**Band gaps of crystals with the fluorite structure**

For 10 crystals with the fluorite structure, the band gaps were calculated with PW91 in FLEUR MaX-R8.1 and are given in the table. The structures were not relaxed with the method used here but with PBEsol. The mean atomic mass is fixed by the formula of each crystal.

<table>
<tr><th>crystal</th><th>band gap (eV)</th><th>mean atomic mass (u)</th></tr>
<tr><td>SrF2</td><td>7.110</td><td>42</td></tr>
<tr><td>BaF2</td><td>6.936</td><td>58</td></tr>
<tr><td>PbF2</td><td>4.433</td><td>82</td></tr>
<tr><td>HfO2</td><td>3.843</td><td>70</td></tr>
<tr><td>MoO2</td><td>0.385</td><td>43</td></tr>
<tr><td>TiH2</td><td>0.000</td><td>17</td></tr>
<tr><td>CoSi2</td><td>0.000</td><td>38</td></tr>
<tr><td>NiSi2</td><td>0.000</td><td>38</td></tr>
<tr><td>TiSi2</td><td>0.000</td><td>35</td></tr>
<tr><td>NbH2</td><td>0.000</td><td>32</td></tr>
</table>

The mean band gap is 6.160 eV for the 3 crystals that contain fluorine and 0.604 eV for the others. Crystals with a larger band gap tend to have a higher mean atomic mass. Compared with HfO2, SrF2 goes against the tendency. Its band gap is larger (7.110 eV against 3.843 eV), but its mean atomic mass is lower (42 u against 70 u).

Band gaps calculated with PW91 are usually smaller than measured ones.